## The work function and density of states near the Fermi level of films that contain niobium

The table below lists the work function and density of states near the Fermi level of 9 films that contain niobium, as calculated with rev-vdW-DF2 in VASP 6.6.1. The calculations use structures that had previously been relaxed with PBEsol.

| crystal | crystal structure | film | work function (eV) | DOS within 0.2 eV of the Fermi level (states/eV per atom) |
|---|---|---|---|---|
| TiNb(100) | Cmmm | 6.4 Å | 3.77 | 1.4 |
| TiNbSi2(010) | Immm | 6.7 Å | 4.09 | 0.8 |
| TaNbW(001) | – | 14 Å, Nb at the surface | 4.88 | 0.7 |
| TaNbRu2(100) | P2/m | 13.5 Å | 4.65 | 0.6 |
| NbN(10-10) | NiAs type | 10.2 Å | 3.98 | 0.5 |
| TiNbSi4(110) | F222 | 8.3 Å | 4.44 | 0.5 |
| Nb2Mo5B14(11-20) | – | 11 Å, Nb at the surface | 5.02 | 0.4 |
| NbW2Si6(001) | Fmmm | 20.5 Å | 4.63 | 0.4 |
| Nb2N3(10-10) | P-3m1 | 10.4 Å | 3.74 | 0.3 |

The highest density of states near the Fermi level in the table belongs to TiNb(100), at 1.4 states/eV per atom, and the lowest to Nb2N3(10-10), at 0.3 states/eV per atom. The work function and the density of states near the Fermi level of these crystals do not appear to be related in any clear way.